For 7 crystals with the cubic Laves structure, the density of states near the Fermi level, net spin moment per atom, density and lattice parameter a were calculated with PBE in GPAW 26.7.0, and the results are collected below.

\begin{tabular}{lrrrr}
\hline
crystal & DOS within 0.2 eV of the Fermi level (states/eV per atom) & net moment per atom (μB) & density (g/cm³) & a (Å) \\
\hline
TaCo2 & 1.417 & 0.23 & 13.0 & 6.73 \\
LuCo2 & 1.150 & 0.65 & 11.0 & 7.08 \\
Co2Mo & 1.531 & 0.61 & 9.7 & 6.63 \\
ZrMn2 & 1.069 & 0.49 & 7.7 & 7.02 \\
YCo2 & 1.145 & 0.62 & 7.4 & 7.18 \\
YFe2 & 1.064 & 1.05 & 6.9 & 7.27 \\
ScCo2 & 1.122 & 0.59 & 6.6 & 6.90 \\
\hline
\end{tabular}

At 1.531 states/eV per atom, the density of states near the Fermi level of Co2Mo is the highest in the table. At the other end stands YFe2, whose density of states near the Fermi level of 1.064 states/eV per atom is the lowest. The density of states near the Fermi level and the density largely go together: a higher density of states near the Fermi level usually comes with a higher density. One exception is Co2Mo, which has a higher density of states near the Fermi level than TaCo2 (1.531 states/eV per atom against 1.417 states/eV per atom) but a lower density (9.7 g/cm³ against 13.0 g/cm³). LuCo2 and YCo2 have nearly the same density of states near the Fermi level, 1.150 states/eV per atom and 1.145 states/eV per atom, but clearly different densities, 11.0 g/cm³ and 7.4 g/cm³.